## Crystals that contain vanadium: entropy at 298 K and bulk modulus

Here are 12 crystals that contain vanadium with their entropy at 298 K and bulk modulus. The values come from r2SCAN calculations run in VASP 6.6.1.

| crystal | entropy at 298 K (J/(K·mol of atoms)) | bulk modulus (GPa) |
|---|---|---|
| VAlO4 (Cmcm) | 13.6 | 121.27 |
| VGaO4 (Cmcm) | 16.4 | 111.92 |
| VInO4 (Cmcm) | 19.0 | 87.93 |
| VAl (Cmmm) | 22.2 | 155.19 |
| VMo (Cmmm) | 26.5 | 234.39 |
| V2Ga (I4/mmm) | 26.9 | 171.33 |
| VSe (WC type) | 26.9 | 144.17 |
| V2Sn (I4/mmm) | 28.4 | 160.38 |
| VGa (P4/mmm) | 28.6 | 163.09 |
| VW (Fd-3m) | 28.9 | 257.81 |
| V2In (I4/mmm) | 29.5 | 144.67 |
| VPt (Pmma) | 32.9 | 260.95 |

On the whole, bulk modulus goes up with entropy at 298 K: where the entropy at 298 K is higher, the bulk modulus tends to be higher too. This does not hold for V2In and VMo, though: the entropy at 298 K of V2In is higher (29.5 J/(K·mol of atoms) compared with 26.5 J/(K·mol of atoms)), yet its bulk modulus is lower than that of VMo (144.67 GPa compared with 234.39 GPa).